The table lists basal-plane lattice thermal conductivity at 300 K and density for 14 crystals that contain calcium, calculated with PET-OMAD-S in UPET 0.3.1. Unlike the other columns, mean atomic mass is taken from the formula rather than calculated.

| crystal | structure | basal-plane lattice thermal conductivity at 300 K (W/(m K)) | mean atomic mass (u) | density (g/cm³) |
|---|---|---|---|---|
| CaBe2P2 | P-3m1 | 27 | 24.01 | 2.55 |
| Ca2MgS3 | P-3m1 | 10 | 33.44 | 2.70 |
| CaBe2N2 | I4/mcm | 17 | 17.22 | 2.78 |
| CaLi2SiO4 | I-42m | 7 | 18.25 | 2.98 |
| Sr2CaS3 | P-3m1 | 7 | 51.92 | 3.43 |
| CaLi2GeO4 | I-42m | 7 | 23.82 | 3.68 |
| Ca2ZnN2 | I4/mmm | 9 | 34.71 | 3.69 |
| CaSnB2O6 | R-3 | 11 | 27.64 | 4.18 |
| Ca2MgTe3 | P-3m1 | 4 | 81.21 | 4.62 |
| Sr2CaO3 | P-3m1 | 6 | 43.89 | 4.65 |
| CaCdF4 | P4/mmm | 4 | 38.08 | 4.80 |
| CaSb2O6 | P-31m | 13 | 42.18 | 5.22 |
| CaCd2As2 | P-3m1 | 2 | 82.95 | 5.87 |
| CaTa2O6 | P-31m | 5 | 55.33 | 6.98 |

As basal-plane lattice thermal conductivity at 300 K rises, mean atomic mass mostly falls. CaSb2O6 and CaLi2SiO4 break the pattern. The basal-plane lattice thermal conductivity at 300 K of CaSb2O6 is higher (13 W/(m K) against 7 W/(m K)), but its mean atomic mass is higher (42.18 u against 18.25 u). The highest basal-plane lattice thermal conductivity at 300 K belongs to CaBe2P2 (27 W/(m K)), the lowest to CaCd2As2 (2 W/(m K)).